For 7 crystals that contain platinum, the table lists net spin moment per atom and density of states near the Fermi level. These are calculated values, obtained with PBE in Quantum ESPRESSO. For the geometries, I used structures that had been relaxed with PBEsol beforehand. The mean atomic masses come straight from the chemical formulae rather than from the calculations.

```
crystal                net moment per atom (μB)  DOS within 0.2 eV of the Fermi level (states/eV per atom)  mean atomic mass (u)
MnFePt6 (P4/mmm)                            1.1                                                       0.79                160.16
MnPtSb (half-Heusler)                       1.3                                                       0.26                123.93
Al3CoPt4 (P3m1)                             0.2                                                       0.62                115.02
Fe5Pt (P-3m1)                               2.2                                                       0.99                 79.05
Fe4Co2NiPt (Amm2)                           1.9                                                       0.82                 74.38
Mn2Fe2Ni3Pt (Amm2)                          1.8                                                       0.92                 74.09
CoPtRu2Si4 (Pm)                             0.0                                                       0.29                 71.06
```

On the whole, crystals with a higher density of states near the Fermi level also have a larger net spin moment per atom, though not without exceptions. Take Al3CoPt4 and MnPtSb, which do not fit: the density of states near the Fermi level of Al3CoPt4 is higher (0.62 states/eV per atom, against 0.26 states/eV per atom for MnPtSb), whilst its net spin moment per atom is smaller (0.2 μB, against 1.3 μB). Fe5Pt has the largest net spin moment per atom in the table, at 2.2 μB, and CoPtRu2Si4 the smallest, at 0.0 μB.